### Computed bulk modulus and mean nearest-neighbour distance of selected crystals of space group Pmm2

Calculations with MACE-MPA-0 in MACE provided the bulk modulus and mean nearest-neighbour distance of the 20 crystals of space group Pmm2 in the table. Values of the mean atomic mass were obtained from the formula, not from the calculations.

| crystal | bulk modulus (GPa) | mean atomic mass (u) | mean nearest-neighbour distance (Å) |
|---|---|---|---|
| Zr2HfTaNb4W4 | 178.3 | 137 | 2.86 |
| TiTaAl4Co6 | 193.1 | 58 | 2.51 |
| Mg2CdAsP | 57.9 | 53 | 2.68 |
| FeNi2Rh | 206.0 | 69 | 2.54 |
| AlInSbAs | 51.8 | 85 | 2.60 |
| GaInAsP | 63.9 | 73 | 2.51 |
| Cu3Ir | 176.4 | 96 | 2.60 |
| AlCuRu2 | 207.2 | 73 | 2.61 |
| BaHf2PbO6 | 152.8 | 80 | 2.20 |
| In3Cu4Sn | 65.7 | 90 | 2.63 |
| Ta3Nb3In2 | 115.0 | 131 | 2.71 |
| Hf3Si2GeSn2O16 | 204.8 | 48 | 1.90 |
| MnFe2Co3Ni6 | 183.8 | 58 | 2.50 |
| K2La2BiSb | 30.7 | 114 | 3.36 |
| RbTiSeO | 34.8 | 57 | 2.33 |
| Fe2CoNi4Pt | 207.4 | 75 | 2.52 |
| CoCu5Sn2 | 116.8 | 77 | 2.60 |
| Si11Ge | 84.7 | 32 | 2.37 |
| FeNi2Ir | 231.9 | 91 | 2.54 |
| Co5Rh | 206.6 | 66 | 2.48 |

In this set of crystals, the bulk modulus does not follow the mean nearest-neighbour distance in any clear way. The 3 crystals that contain arsenic have a mean bulk modulus of 57.9 GPa, compared with 152.7 GPa for the others. With mean nearest-neighbour distance values of 2.60 Å and 2.63 Å, Cu3Ir and In3Cu4Sn are nearly identical in this respect, yet their bulk modulus values, 176.4 GPa and 65.7 GPa, differ clearly.